Using LDA in SIESTA, we calculated the mean nearest-neighbour distance and surface energy of 16 films that contain antimony, which the table below summarizes.

| crystal | crystal structure | film | mean nearest-neighbour distance (Å) | surface energy (J/m²) |
|---|---|---|---|---|
| OsSb2(100) | Pnnm | 8.9 Å | 2.575 | 2.251 |
| SbO2(100) | C2/c | 8.7 Å | 2.009 | 1.539 |
| MnPtSb(110) | half-Heusler | 6.6 Å | 2.584 | 1.440 |
| NiSb2(001) | Pnnm | 7.8 Å | 2.438 | 1.265 |
| NiSb(10-10) | NiAs type | 3.4 Å | 2.516 | 1.262 |
| CoSb2(001) | P2_1/c | 5.8 Å | 2.432 | 1.070 |
| Ca4SbPO(100) | I4mm | 9.1 Å | 2.494 | 0.989 |
| GaSb(110) | zinc blende | 8.6 Å | 2.628 | 0.665 |
| PdBiSb(010) | P-1 | 10.9 Å | 2.744 | 0.646 |
| ZnSnSb2(11-20) | R3m | 8.9 Å | 2.678 | 0.620 |
| InSb(100) | I-4m2 | 8.7 Å | 2.969 | 0.554 |
| GaInSb2(11-20) | P3m1 | 6.7 Å | 2.676 | 0.530 |
| GeSb2Te4(10-11) | R-3m | 7.3 Å | 2.839 | 0.489 |
| GaInBiSb(11-20) | R3m | 9.1 Å | 2.718 | 0.464 |
| K5Ba2Sb3(100) | I4/mmm | 11.6 Å | 3.408 | 0.428 |
| GeSnSb2(110) | I-42d | 5.7 Å | 2.738 | 0.355 |

The mean nearest-neighbour distance spans from 2.009 Å for SbO2(100) to 3.408 Å for K5Ba2Sb3(100). The mean nearest-neighbour distance mostly decreases as the surface energy increases. Compared with CoSb2(001), OsSb2(100) has a higher surface energy (2.251 J/m² against 1.070 J/m²) but a larger mean nearest-neighbour distance (2.575 Å against 2.432 Å), contrary to the trend. MnPtSb(110) and Ca4SbPO(100) likewise do not follow the tendency. The surface energy is higher for MnPtSb(110) (1.440 J/m²) than for Ca4SbPO(100) (0.989 J/m²), whereas the mean nearest-neighbour distance is larger for MnPtSb(110) (2.584 Å) than for Ca4SbPO(100) (2.494 Å).